Survey of lattice parameter a and Fermi velocity across crystals of space group P-3m1 that contain platinum

This section reports calculated lattice parameter a and Fermi velocity for 14 crystals of space group P-3m1 that contain platinum. All values come from PBEsol calculations carried out in VASP.

```
crystal  a (Å)  mean Fermi velocity (×10⁵ m/s)
Ni2Pt    2.629                             2.9
Fe2Pt    2.653                             2.8
Cu2Pt    2.667                             8.1
PtIr     2.724                             4.0
PdPt2    2.753                             3.5
NiPtS2   3.556                             3.4
PdPtS2   3.618                             3.7
Al2CuPt  3.799                             8.5
PdPtSe2  3.876                             4.7
PtSb2    3.930                             9.2
ZnAl2Pt  3.970                             8.3
Al2CdPt  4.102                             7.4
Al2InPt  4.149                             9.2
PdPtTe2  4.183                             5.8
```

In the series PdPtS2 3.7 ×10⁵ m/s, PdPtSe2 4.7 ×10⁵ m/s, PdPtTe2 5.8 ×10⁵ m/s, where one element is swapped for the next one down its group, every step brings a rise in the Fermi velocity. Taken as a whole, the table suggests that a larger lattice parameter a usually accompanies a higher Fermi velocity. One departure from the trend involves Cu2Pt and PdPtS2. The Fermi velocity is 8.1 ×10⁵ m/s for Cu2Pt and 3.7 ×10⁵ m/s for PdPtS2, whereas the lattice parameter a is 2.667 Å and 3.618 Å respectively, so the lattice parameter a of Cu2Pt is smaller despite its higher Fermi velocity. Among the crystals that contain aluminium, 4 in all, the mean Fermi velocity comes to 8.3 ×10⁵ m/s, whereas the other entries give a mean of 4.8 ×10⁵ m/s.